Listed below are 9 crystals of space group P-6m2 together with their density and volume per atom. These values were obtained from calculations with PBEsol performed in Quantum ESPRESSO.

| crystal | density (g/cm³) | volume per atom (Å³) |
|---|---|---|
| MgGa5 | 5.66 | 18.23 |
| Y5AlP6 | 3.50 | 25.96 |
| Zn2BrCl3 | 3.60 | 24.36 |
| Na6SiSe | 1.94 | 26.18 |
| TiWSN | 9.46 | 12.19 |
| ScAlN2 | 3.58 | 11.60 |
| ZrVN2 | 7.05 | 10.01 |
| NbRu4MoC6 | 9.26 | 9.94 |
| Ta3V2N5 | 12.13 | 9.79 |

The density ranged from 1.94 g/cm³ for Na6SiSe to 12.13 g/cm³ for Ta3V2N5. A tendency was apparent for the volume per atom to be smaller in crystals whose density was higher. An exception to this tendency was MgGa5: its density was higher than that of ScAlN2 (5.66 g/cm³ against 3.58 g/cm³), yet its volume per atom was larger (18.23 Å³ against 11.60 Å³). Because the mean atomic mass of MgGa5 (62.15 u) exceeded that of ScAlN2 (24.99 u), MgGa5 had the higher density in spite of its larger volume per atom. For the rest of the table the mean density was 4.79 g/cm³, whereas for the 4 crystals that contain nitrogen it was 8.05 g/cm³. Although the density of Zn2BrCl3, 3.60 g/cm³, was close to that of ScAlN2, 3.58 g/cm³, their volume per atom differed markedly, at 24.36 Å³ and 11.60 Å³.